The 11 films that contain sodium in the table below are compared by their mean nearest-neighbour distance and surface energy. Every entry is a calculated value, obtained with PET-MAD-S 1.6 as implemented in UPET.

| crystal | crystal structure | film | mean nearest-neighbour distance (Å) | surface energy (J/m²) |
|---|---|---|---|---|
| NaAsF6(001) | Fm-3m | 8.1 Å | 1.7971 | 0.15 |
| RbNaLi2O2(100) | Pmn2_1 | 5.2 Å | 1.9760 | 0.48 |
| Na3Cu2F5(110) | I4/mmm | 7.1 Å | 2.1002 | 0.32 |
| ThNa2F6(10-10) | P-62m | 10.4 Å | 2.2531 | 0.36 |
| Na3AsS4(001) | I-43m | 14.0 Å | 2.4326 | 0.30 |
| Na2MgCl4(100) | Pbam | 10.3 Å | 2.5467 | 0.40 |
| NaCu4Sb2(11-20) | R-3m | 8.6 Å | 2.5939 | 0.70 |
| Na3P(0001) | P6_3/mmc | 17.5 Å | 2.8788 | 0.38 |
| Na2Au(100) | I4/mcm | 14.8 Å | 2.9209 | 0.43 |
| NaTl(001) | Fd-3m | 15.0 Å | 3.2488 | 0.42 |
| NaBi(110) | P4/mmm | 4.8 Å | 3.2570 | 0.23 |

Knowing the surface energy of one of these crystals says little about its mean nearest-neighbour distance.